# Calculated minimum optical phonon frequency, Young's modulus, mean nearest-neighbour distance and maximum zone-centre phonon frequency without LO shift of crystals of space group Cm that contain oxygen

For 11 crystals of space group Cm that contain oxygen we calculated the minimum optical phonon frequency, Young's modulus, mean nearest-neighbour distance and maximum zone-centre phonon frequency without LO shift with MACE-MPA-0 in MACE. The values are set out in the following table.

```
crystal     min. optical phonon at Γ (cm⁻¹)  Young's modulus (GPa)  mean nearest-neighbour distance (Å)  max. phonon at Γ, no LO shift (cm⁻¹)
Sc2TiSiO7                            137.08                  153.2                                 1.79                                923.59
Sc3Zn2InO8                            82.02                  136.8                                 2.04                                640.02
Sc2TiGeO7                            116.58                  136.5                                 1.85                                858.21
Sc2TiSnO7                             86.47                  120.5                                 1.93                                861.47
Ge4SN4O                               89.79                  112.8                                 1.86                                757.93
GdSc3O6                               69.81                  101.6                                 2.03                                631.53
Y2SiSnO7                              99.72                   98.9                                 1.86                                914.71
Mg3HgO4                               30.90                   87.9                                 2.02                                574.12
Zn3CuO4                               75.42                   84.5                                 1.99                                496.43
GeSnO3                                57.85                   67.7                                 1.91                                822.95
ZnCuO2                                65.27                   64.0                                 1.97                                483.72
```

On the whole, crystals with a higher Young's modulus also have a higher minimum optical phonon frequency. This does not hold for every pair. Sc3Zn2InO8 has the higher Young's modulus (136.8 GPa against 98.9 GPa for Y2SiSnO7), yet its minimum optical phonon frequency is lower: 82.02 cm⁻¹ against 99.72 cm⁻¹.